# Point defects in crystals that contain sulfur: calculated gap between filled and empty levels and maximum atomic spin moment

For 10 point defects in crystals that contain sulfur, the gap between filled and empty levels and maximum atomic spin moment were calculated with HSE06, using the unnamed code. The results are given in the table below. The structures entering these calculations were taken from an earlier relaxation with PBEsol.

| crystal | crystal structure | defect | gap between filled and empty levels (eV) | max. spin moment of an atom (μB) |
|---|---|---|---|---|
| MgIn2S4 | spinel | Na-doped, cell of 28 atoms | 0.0 | 0.11 |
| Sr2GeS4 | P2_1/m | Lu-doped, cell of 28 atoms | 0.9 | 0.18 |
| Zn3HgS4 | P-4m2 | Cu-doped, +1.2% biaxial strain in the (001) plane, cell of 32 atoms | 0.0 | 0.31 |
| PbS | rock salt | S-on-Pb antisite, cell of 32 atoms | 0.1 | 0.47 |
| Bi2SO2 | I4/mmm | Bi vacancy, cell of 24 atoms | 0.0 | 0.51 |
| Zr2HfSnS2O6 | Fmm2 | Cu-doped, cell of 24 atoms | 2.6 | 0.70 |
| TiNiBi2S6 | R3 | Ge-doped, cell of 40 atoms | 0.3 | 1.50 |
| SnS2 | I4_1/amd | Fe-doped, cell of 24 atoms | 1.3 | 2.36 |
| FeAg2SnS4 | Fmm2 | Ge-doped, cell of 32 atoms | 1.5 | 3.40 |
| Fe2TeSO8F2 | C2 | O interstitial, cell of 29 atoms | 3.4 | 4.06 |

The maximum atomic spin moment ranges from 0.11 μB for Na-doped MgIn2S4 to 4.06 μB for the O interstitial in Fe2TeSO8F2. On the whole, a larger gap between filled and empty levels goes together with a larger maximum atomic spin moment in this table.

An exception is found in Lu-doped Sr2GeS4 and the Bi vacancy in Bi2SO2: although the gap between filled and empty levels of Lu-doped Sr2GeS4 is larger (0.9 eV against 0.0 eV), its maximum atomic spin moment is smaller than that of the Bi vacancy in Bi2SO2 (0.18 μB against 0.51 μB). Similarly, Cu-doped Zr2HfSnS2O6 and Fe-doped SnS2 do not conform. The gap between filled and empty levels of Cu-doped Zr2HfSnS2O6, 2.6 eV, is larger than the 1.3 eV of Fe-doped SnS2. Even so, the maximum atomic spin moment of Cu-doped Zr2HfSnS2O6 (0.70 μB) is smaller than that of Fe-doped SnS2 (2.36 μB).